Results table: density of states near the Fermi level and mean nearest-neighbour distance of crystals of space group Cm that contain nitrogen

Calculated with r2SCAN in the unnamed plane-wave code, the density of states near the Fermi level and mean nearest-neighbour distance of 19 crystals of space group Cm that contain nitrogen are collected in the table below.

```
crystal      DOS within 0.2 eV of the Fermi level (states/eV per atom)  mean nearest-neighbour distance (Å)
W3Mo2N5                                                           0.50                                 2.14
Al2In3SbN4                                                        0.10                                 2.07
NbW2CN2                                                           0.30                                 2.17
Ga3BAs3N                                                          0.06                                 2.04
Ga3BSb3N                                                          0.21                                 2.14
TiTaN2                                                            0.55                                 1.99
Ta3CN2                                                            0.46                                 2.23
TaWN2                                                             0.47                                 1.96
TaW2CN2                                                           0.30                                 2.18
Ga3SbAsPN2                                                        0.11                                 2.11
TaVN2                                                             0.40                                 1.92
NbN                                                               0.32                                 2.09
In4SbPN2                                                          0.16                                 2.30
Ti3CrCN3                                                          0.30                                 2.08
TiW2CN2                                                           0.08                                 2.15
AlGa3AsN3                                                         0.03                                 2.01
NbVRu2N4                                                          0.48                                 2.05
WN                                                                0.11                                 2.08
AlGaIn2AsN3                                                       0.10                                 2.06
```

- Density of states near the Fermi level ranges from 0.03 states/eV per atom for AlGa3AsN3 up to 0.55 states/eV per atom for TiTaN2.
- There is no evident trend linking density of states near the Fermi level to mean nearest-neighbour distance in the data below.
- Mean density of states near the Fermi level: 0.07 states/eV per atom for the 4 crystals that contain arsenic, 0.32 states/eV per atom for all others.
- Close in mean nearest-neighbour distance (2.04 Å vs. 2.05 Å), Ga3BAs3N and NbVRu2N4 still differ clearly in density of states near the Fermi level: 0.06 states/eV per atom against 0.48 states/eV per atom.